We use LAMMPS 22 Jul 2025 to calculate, with Stillinger-Weber, the density and volume per atom of 11 crystals of space group P6_3mc that contain sulfur. The table collects the results. The formula fixes the mean atomic mass, so no calculation enters it.

| crystal | mean atomic mass (u) | density (g/cm³) | volume per atom (Å³) |
|---|---|---|---|
| ZnS | 48.7 | 4.10 | 19.7 |
| Zn3SeS2 | 56.5 | 4.50 | 20.9 |
| Zn3HgS4 | 65.6 | 5.17 | 21.1 |
| Zn2CdS3 | 56.6 | 4.40 | 21.4 |
| Zn3Se2S | 64.4 | 4.89 | 21.9 |
| CdZnS2 | 60.5 | 4.53 | 22.2 |
| CdS | 72.2 | 4.83 | 24.8 |
| Cd2HgS3 | 86.9 | 5.79 | 24.9 |
| HgS | 116.3 | 7.69 | 25.1 |
| Cd2SeS | 84.0 | 5.32 | 26.2 |
| Hg2TeS | 140.2 | 8.03 | 29.0 |

The mean atomic mass and the density mostly go up together in this table. Compare Zn2CdS3 and Zn3SeS2. The mean atomic mass of Zn2CdS3 is higher, 56.6 u against 56.5 u, but its density is lower: 4.40 g/cm³ against 4.50 g/cm³.

In the series ZnS 4.10 g/cm³, CdS 4.83 g/cm³, HgS 7.69 g/cm³, one element moves down a group, and the density rises at each step. Hg2TeS has the highest density in the table, 8.03 g/cm³, and ZnS has the lowest density, 4.10 g/cm³. The 4 crystals that contain mercury have a mean density of 6.67 g/cm³, while the others average 4.65 g/cm³.